In the table, calculated values of the Fermi velocity, mean nearest-neighbour distance and maximum zone-centre phonon frequency without LO shift are given for 8 crystals that contain antimony. The calculations were performed with SIESTA 5.4.2 at the PBE level.

| crystal | mean Fermi velocity (×10⁵ m/s) | mean nearest-neighbour distance (Å) | max. phonon at Γ, no LO shift (cm⁻¹) |
|---|---|---|---|
| GaSbN2 (P-4m2) | 3.98 | 2.097 | 483 |
| AlGaSbN (Pmm2) | 7.27 | 2.170 | 693 |
| InBSbP (Pmm2) | 6.48 | 2.241 | 737 |
| InBSb2 (R3m) | 4.34 | 2.471 | 510 |
| Cu2SbBr (R-3m) | 6.96 | 2.730 | 169 |
| InAuSb2 (P3m1) | 5.74 | 2.771 | 159 |
| Zn2SbBr (R-3m) | 8.16 | 2.817 | 164 |
| SrPtSb (P-6m2) | 6.12 | 2.934 | 181 |

A higher maximum zone-centre phonon frequency without LO shift is, in most cases, accompanied by a smaller mean nearest-neighbour distance. A departure from this tendency is seen for InBSbP and GaSbN2. Although the maximum zone-centre phonon frequency without LO shift of InBSbP (737 cm⁻¹) is higher than that of GaSbN2 (483 cm⁻¹), its mean nearest-neighbour distance is larger, at 2.241 Å against 2.097 Å. The maximum zone-centre phonon frequency without LO shift ranges from 159 cm⁻¹ for InAuSb2 to 737 cm⁻¹ for InBSbP.